The table lists the substitution energy, distance to the site's neighbours and change in volume per atom of 11 point defects in crystals that contain sulfur. All values were calculated with rVV10 in the unnamed plane-wave code.

| crystal | crystal structure | defect | substitution energy (eV) | mean distance to neighbours (Å) | change in volume (%) |
|---|---|---|---|---|---|
| ZrS2 | CdI2 type | Ag-doped, cell of 27 atoms | 6.606 | 2.625 | -1.3 |
| HfS2 | CdI2 type | Re-doped, cell of 27 atoms | 4.689 | 2.483 | -1.6 |
| TiSnSeS3 | P3m1 | In-doped, cell of 36 atoms | 2.865 | 2.765 | 1.6 |
| SnS2 | P6_3mc | Ag-doped, cell of 24 atoms | 2.449 | 2.582 | -1.6 |
| Ga4Te3S | Cm | Fe-doped, cell of 32 atoms | 1.919 | 2.551 | -0.7 |
| GaIn3Se3S | P3m1 | Si-doped, cell of 32 atoms | 1.520 | 2.486 | 0.0 |
| WS2 | P6_3/mmc | Se-doped, cell of 24 atoms | 0.676 | 2.567 | 1.0 |
| NbS2 | P6_3/mmc | V-doped, cell of 24 atoms | 0.638 | 2.442 | -0.7 |
| Zn2In2S5 | R3m | Se-doped, cell of 36 atoms | 0.513 | 2.379 | 0.7 |
| Sb2S3 | Pnma | V-doped, cell of 40 atoms | -0.551 | 2.497 | -2.4 |
| PdGeS3 | C2/m | Si-doped, cell of 30 atoms | -0.884 | 2.169 | -0.6 |

- The largest value of the substitution energy is 6.606 eV, for Ag-doped ZrS2. The smallest is -0.884 eV, for Si-doped PdGeS3.
- Crystals with a higher substitution energy mostly have a larger distance to the site's neighbours.
- Re-doped HfS2 is an exception. Its substitution energy is higher than that of Se-doped WS2 (4.689 eV against 0.676 eV). But its distance to the site's neighbours is smaller: 2.483 Å against 2.567 Å.

The defects carry no charge. Their energies refer to the pure elements as the source and sink of atoms.